**Volume per atom and density across crystals of space group Cm**

Ran 10 crystals of space group Cm in VASP 6.6.1 with PBEsol. The table lists the resulting volume per atom and density. Not computed: mean atomic mass. It is fixed by the formula.

<table>
<tr><th>crystal</th><th>volume per atom (Å³)</th><th>mean atomic mass (u)</th><th>density (g/cm³)</th></tr>
<tr><td>ScGaBN3</td><td>10.128</td><td>28</td><td>4.58</td></tr>
<tr><td>Y3Sc2Ga3N8</td><td>12.490</td><td>42</td><td>5.63</td></tr>
<tr><td>La2TaAsO8</td><td>12.686</td><td>55</td><td>7.22</td></tr>
<tr><td>Y3Al2InN6</td><td>14.264</td><td>43</td><td>5.04</td></tr>
<tr><td>SiGe8SnC2</td><td>19.416</td><td>63</td><td>5.36</td></tr>
<tr><td>Mg3Pb3Se2S4</td><td>22.614</td><td>82</td><td>6.00</td></tr>
<tr><td>MgZn3Hg2Se6</td><td>25.015</td><td>91</td><td>6.06</td></tr>
<tr><td>CdGeAs2</td><td>25.724</td><td>84</td><td>5.40</td></tr>
<tr><td>In2Sb2Te3S3</td><td>27.409</td><td>95</td><td>5.77</td></tr>
<tr><td>Al4In2Sb4AsP</td><td>28.329</td><td>78</td><td>4.55</td></tr>
</table>

Most crystals here follow one pattern. The higher the mean atomic mass, the larger the volume per atom. A few break it. Not all pairs follow. For MgZn3Hg2Se6, mean atomic mass is 91 u and volume per atom is 25.015 Å³. For Al4In2Sb4AsP, mean atomic mass is 78 u and volume per atom is 28.329 Å³. So the higher mean atomic mass comes with the smaller volume per atom here. Mean volume per atom for the 3 crystals that contain nitrogen: 12.294 Å³. For the rest: 23.028 Å³.